### Films that contain oxygen: calculated maximum atomic spin moment, ionisation energy and electron affinity

We calculated the maximum atomic spin moment, ionisation energy and electron affinity of 8 films that contain oxygen with HISS in the unnamed plane-wave code. The table gives the values. The calculations started from crystal structures that had been relaxed with PBEsol.

```json
[
  {"crystal": "GdGaO3(11-20)", "crystal structure": "–", "film": "7 Å, Ga at the surface", "max. spin moment of an atom (μB)": 6.9, "ionisation energy (eV)": 8.1, "electron affinity (eV)": 4.15},
  {"crystal": "GdNbO4(101)", "crystal structure": "I4_1/a", "film": "9.4 Å", "max. spin moment of an atom (μB)": 6.9, "ionisation energy (eV)": 6.9, "electron affinity (eV)": 1.06},
  {"crystal": "Ba2CuP2Se2O6(001)", "crystal structure": "–", "film": "13 Å, Se at the surface", "max. spin moment of an atom (μB)": 0.8, "ionisation energy (eV)": 6.8, "electron affinity (eV)": 6.25},
  {"crystal": "Ba2CuP2O8(001)", "crystal structure": "–", "film": "13 Å, O at the surface", "max. spin moment of an atom (μB)": 0.8, "ionisation energy (eV)": 7.4, "electron affinity (eV)": 2.67},
  {"crystal": "LaGdO3(11-20)", "crystal structure": "–", "film": "7 Å, La at the surface", "max. spin moment of an atom (μB)": 6.9, "ionisation energy (eV)": 5.0, "electron affinity (eV)": 0.81},
  {"crystal": "GdScO3(11-20)", "crystal structure": "–", "film": "7 Å, Sc at the surface", "max. spin moment of an atom (μB)": 6.9, "ionisation energy (eV)": 6.5, "electron affinity (eV)": 1.69},
  {"crystal": "Ba2CuP2S2O6(001)", "crystal structure": "–", "film": "13 Å, S at the surface", "max. spin moment of an atom (μB)": 0.8, "ionisation energy (eV)": 7.6, "electron affinity (eV)": 5.55},
  {"crystal": "Gd2O3(11-20)", "crystal structure": "P-3m1", "film": "7.4 Å", "max. spin moment of an atom (μB)": 6.9, "ionisation energy (eV)": 5.5, "electron affinity (eV)": 1.17}
]
```

The largest electron affinity in the table was found for Ba2CuP2Se2O6(001) (6.25 eV), the smallest electron affinity for LaGdO3(11-20) (0.81 eV). The electron affinity and the maximum atomic spin moment mostly ran in opposite directions: crystals with a larger electron affinity generally showed a smaller maximum atomic spin moment. The tendency did not hold for GdGaO3(11-20) and Ba2CuP2O8(001). Although the electron affinity of GdGaO3(11-20) was larger (4.15 eV, compared with 2.67 eV), its maximum atomic spin moment came out larger (6.9 μB, compared with 0.8 μB). Among the crystals in the table, 5 contain gadolinium. Their mean electron affinity came to 1.78 eV, while the remaining crystals averaged 4.82 eV.